**Summary of density of states near the Fermi level and density in crystals of four elements**

The table lists the density of states near the Fermi level and density of 10 crystals of four elements, calculated with PBE+D3(BJ) in GPAW 26.7.0.

| crystal | structure | DOS within 0.2 eV of the Fermi level (states/eV per atom) | density (g/cm³) |
|---|---|---|---|
| NbAlAs2Cl2 | P2/m | 0.481 | 4.702 |
| Y2C2IBr | Cm | 0.289 | 5.036 |
| NbSnSe2S2 | Cm | 0.398 | 5.354 |
| VMoTeS3 | P3m1 | 0.416 | 5.615 |
| GaCuTeSe | P-6m2 | 0.220 | 5.755 |
| VMo2Se3S3 | P3m1 | 0.201 | 5.876 |
| GaCuSb2Se5 | P3m1 | 0.202 | 6.380 |
| Ga2BiSbTe6 | Pm | 0.364 | 7.051 |
| ZrHfTe2Se2 | Pm | 0.219 | 7.161 |
| HfPtTe2S2 | Pm | 0.174 | 8.313 |

Broadly, a higher density of states near the Fermi level goes with a lower density in this set. Compare VMoTeS3 and Y2C2IBr: VMoTeS3 has the higher density of states near the Fermi level, 0.416 states/eV per atom against 0.289 states/eV per atom, yet its density of 5.615 g/cm³ is higher than the 5.036 g/cm³ found for Y2C2IBr. The highest density of states near the Fermi level in the table belongs to NbAlAs2Cl2 (0.481 states/eV per atom), the lowest to HfPtTe2S2 (0.174 states/eV per atom). Mean density of states near the Fermi level: 0.248 states/eV per atom for the 5 crystals that contain selenium, 0.345 states/eV per atom for the others.